**Computed mean nearest-neighbour distance, band gap and density across crystals of space group P6_3mc**

The mean nearest-neighbour distance, band gap and density of 10 crystals of space group P6_3mc follow, all computed in Quantum ESPRESSO with PBEsol.

| crystal | mean nearest-neighbour distance (Å) | band gap (eV) | density (g/cm³) |
|---|---|---|---|
| LiAlPF | 2.08 | 1.6 | 2.62 |
| TiSnO4 | 1.82 | 3.9 | 2.40 |
| LiAlPBr | 2.36 | 0.0 | 2.51 |
| LiAlPI | 2.42 | 0.0 | 3.12 |
| LiAlPCl | 2.33 | 0.0 | 1.85 |
| ZrHfMn4 | 2.54 | 0.0 | 9.93 |
| In2BN3 | 1.85 | 0.4 | 6.43 |
| HgCdTe2 | 2.82 | 0.0 | 6.82 |
| TiGeO4 | 1.75 | 4.4 | 2.25 |
| KSnAs | 2.90 | 0.4 | 4.18 |

Of all entries, TiGeO4 shows the smallest mean nearest-neighbour distance, 1.75 Å, and KSnAs the largest mean nearest-neighbour distance, 2.90 Å. As a rule, where the band gap is larger, the mean nearest-neighbour distance is smaller. Exceptions exist, among them KSnAs and LiAlPBr. The band gap of KSnAs is larger (0.4 eV versus 0.0 eV), while its mean nearest-neighbour distance is larger (2.90 Å versus 2.36 Å). Going down the group, each step increases the mean nearest-neighbour distance: LiAlPF 2.08 Å, LiAlPCl 2.33 Å, LiAlPBr 2.36 Å, LiAlPI 2.42 Å.